**Point defects in crystals that contain zinc compared by defect formation energy and outward shift of the neighbours**

For a first look at point defects in crystals that contain zinc, the table shows the defect formation energy and outward shift of the neighbours of 11 of them, as calculated with MACE-MPA-0+D3(BJ) in MACE.

| crystal | crystal structure | defect | defect formation energy (eV) | mean outward shift of neighbours (Å) |
|---|---|---|---|---|
| MgZnCd2O4 | R3m | Mg-on-Cd antisite (site 2 of 2), cell of 32 atoms | -3.4 | -0.2 |
| TiZn | CsCl type | Ti vacancy, cell of 31 atoms | 2.1 | -0.2 |
| MgZnO2 | P3m1 | Mg vacancy, −1% biaxial strain in the (0001) plane, cell of 35 atoms | 7.0 | 0.2 |
| ZnAl6SiN8 | Pm | Zn-on-N antisite (site 5 of 6), cell of 32 atoms | 8.7 | 0.3 |
| ZnGeN2 | R3m | Zn vacancy, −0.8% biaxial strain in the (0001) plane, cell of 27 atoms | 3.9 | 0.0 |
| LaZnPO | P4/nmm | P vacancy, −2.4% biaxial strain in the (001) plane, cell of 31 atoms | 2.2 | -0.2 |
| Zn6Te2Se3S | P3m1 | Te vacancy (site 1 of 2), cell of 35 atoms | 2.7 | -0.3 |
| Zn6Te2SeS3 | Pmm2 | S vacancy (site 1 of 3), cell of 23 atoms | 3.4 | 0.0 |
| ZnHgS2 | P3m1 | Hg vacancy, cell of 35 atoms | 1.5 | -0.3 |
| MgZnSe2 | P3m1 | Zn vacancy (site 3 of 3), cell of 35 atoms | 3.3 | -0.1 |
| Zn2TeS | R3m | Te vacancy, cell of 27 atoms | 2.3 | -0.4 |

There is a tendency here: a larger outward shift of the neighbours usually goes along with a higher defect formation energy. The Mg-on-Cd antisite in MgZnCd2O4 and the Te vacancy in Zn2TeS go against this. With -0.2 Å, the Mg-on-Cd antisite in MgZnCd2O4 has the larger outward shift of the neighbours (for the Te vacancy in Zn2TeS it is -0.4 Å), but the defect formation energy of the Mg-on-Cd antisite in MgZnCd2O4, -3.4 eV, is lower than that of the Te vacancy in Zn2TeS, 2.3 eV. We can split the table into two groups: 4 crystals that contain sulfur, with a mean outward shift of the neighbours of -0.2 Å, and the rest, with a mean of 0.0 Å. A quick note on the defects: they are neutral, and the energies refer to atoms exchanged with the pure elements.